# Crystals of four elements: band gaps

PySCF calculations with PBEsol provided the band gaps of the 16 crystals of four elements in the table. The crystal structures were relaxed beforehand with PBE, a different method from the one used for these values. Values of the mean atomic mass were not calculated but follow from the composition stated in the formula.

\begin{tabular}{lrrr}
\hline
crystal & structure & mean atomic mass (u) & band gap (eV) \\
\hline
Al4SbAs2P & Pm & 51.31 & 0.641 \\
YScAl2O6 & P-3m1 & 28.38 & 3.703 \\
AlInAsP & Pmm2 & 61.92 & 0.795 \\
GaInSbAs & Pmm2 & 95.31 & 0.000 \\
GdCdHgPt & F-43m & 166.33 & 0.000 \\
HfSi2SnO8 & I-4m2 & 40.11 & 2.415 \\
ZnHgBiBr & P3m1 & 138.71 & 0.000 \\
Ba2VRuO6 & P4/mmm & 52.27 & 0.000 \\
ZrHfGe2O8 & Cmm2 & 45.25 & 2.150 \\
TiAlBi2O6 & P4/mmm & 58.88 & 0.000 \\
AlIn3AsP3 & R3m & 67.41 & 0.664 \\
AlGa2SbP2 & I-4m2 & 58.36 & 0.349 \\
Ba2NbBiO6 & Fm-3m & 67.25 & 2.178 \\
LaAgSeO & P3m1 & 85.44 & 0.000 \\
AlBPN & P3m1 & 20.69 & 1.262 \\
Si3Ge4Sn2C & P3m1 & 62.42 & 0.000 \\
\hline
\end{tabular}

Where the band gap is larger, the mean atomic mass is mostly lower. AlIn3AsP3 departs from this tendency: its band gap is larger than that of Ba2VRuO6 (0.664 eV against 0.000 eV), yet its mean atomic mass is higher (67.41 u against 52.27 u). The 7 crystals in the table that contain oxygen differ in mean band gap from the others: 1.492 eV compared with 0.412 eV.